Calculated maximum gap near the Fermi level and maximum atomic spin moment for point defects in crystals that contain oxygen

Below are the maximum gap near the Fermi level and maximum atomic spin moment of 6 point defects in crystals that contain oxygen. All values were calculated with PBE0@PBE using GPAW. PBEsol was used beforehand to relax the crystal structures.

```
crystal    crystal structure                                                                 defect  max. gap near the Fermi level (eV)  max. spin moment of an atom (μB)
ZrHfO4                 P-4m2                                           Hf vacancy, cell of 23 atoms                                 3.2                               0.4
HfO2                P4_2/nmc                                           Hf vacancy, cell of 23 atoms                                 3.6                               0.4
GeO2                I4_1/amd                                              N-doped, cell of 30 atoms                                 3.9                               0.3
ZnBe3O4                I-42m  Zn vacancy, +0.5% biaxial strain in the (001) plane, cell of 31 atoms                                 3.7                               0.3
SiGe2SnO8                 C2                                             Al-doped, cell of 24 atoms                                 4.0                               0.2
SiO2                P4_12_12                                                                12.5% B                                 6.4                               0.1
```

The largest maximum gap near the Fermi level in the table belongs to SiO2 with 12.5% B (6.4 eV), the smallest to the Hf vacancy in ZrHfO4 (3.2 eV). Maximum gap near the Fermi level and maximum atomic spin moment tend to move in opposite directions here: a larger maximum atomic spin moment mostly comes with a smaller maximum gap near the Fermi level.